Table of work function and density of states near the Fermi level, calculated with LDA in SIESTA, covering 9 films that contain oxygen. Before these runs the structures were relaxed with a different method, PBE.

| crystal | crystal structure | film | work function (eV) | DOS within 0.2 eV of the Fermi level (states/eV per atom) |
|---|---|---|---|---|
| IrWO4(001) | P2_1/c | 5.2 Å | 6.091 | 0.58 |
| VO2(100) | P4_2/mnm | 4.6 Å | 5.643 | 0.44 |
| Ca3Cu2Cl2O4(101) | I4/mmm | 11.4 Å | 5.327 | 0.23 |
| RuWO4(100) | – | 10 Å, O at the surface | 5.881 | 0.66 |
| IrO2(100) | rutile | 9.1 Å | 6.473 | 0.74 |
| CoPdSeO(11-20) | R3m | 4.8 Å | 5.170 | 1.15 |
| HfNbO4(010) | Pmmn | 3.6 Å | 3.781 | 0.22 |
| Nb2CO(11-20) | P-6m2 | 6.0 Å | 3.874 | 0.72 |
| HfWO4(010) | Cmmm | 10.5 Å | 3.702 | 0.69 |

Range of work function: from 3.702 eV for HfWO4(010) up to 6.473 eV for IrO2(100). The density of states near the Fermi level does not follow the work function in any obvious way across these crystals.